Crystals that contain niobium: calculated minimum direct gaps

Calculations with LDA in FLEUR supplied the minimum direct gaps shown here for 10 crystals that contain niobium. Structures used here were relaxed beforehand with PBE. Values of mean atomic mass follow from the formula alone.

```json
[
  {"crystal": "Ba2LuNbO6", "structure": "Fm-3m", "minimum direct gap (eV)": 2.933, "mean atomic mass (u)": 63.9},
  {"crystal": "TaNbAg2O6", "structure": "R-3", "minimum direct gap (eV)": 1.554, "mean atomic mass (u)": 58.6},
  {"crystal": "Ba2LaNbO6", "structure": "Fm-3m", "minimum direct gap (eV)": 3.021, "mean atomic mass (u)": 60.2},
  {"crystal": "Li2TaNbO6", "structure": "R3", "minimum direct gap (eV)": 3.489, "mean atomic mass (u)": 38.4},
  {"crystal": "Na2TaNbO6", "structure": "P4/m", "minimum direct gap (eV)": 2.150, "mean atomic mass (u)": 41.6},
  {"crystal": "TaNbH2O6", "structure": "R-3", "minimum direct gap (eV)": 2.588, "mean atomic mass (u)": 37.2},
  {"crystal": "ScNbPb2O6", "structure": "Amm2", "minimum direct gap (eV)": 2.786, "mean atomic mass (u)": 64.8},
  {"crystal": "NbAlO4", "structure": "P-4m2", "minimum direct gap (eV)": 2.153, "mean atomic mass (u)": 30.6},
  {"crystal": "K2TaNbO6", "structure": "Fm-3m", "minimum direct gap (eV)": 1.702, "mean atomic mass (u)": 44.8},
  {"crystal": "Li2NbBiO6", "structure": "R-3", "minimum direct gap (eV)": 1.496, "mean atomic mass (u)": 41.2}
]
```

Among all entries, Li2TaNbO6 shows the largest minimum direct gap (3.489 eV) and Li2NbBiO6 the smallest (1.496 eV). In this set, knowing the minimum direct gap of a crystal says little about its mean atomic mass.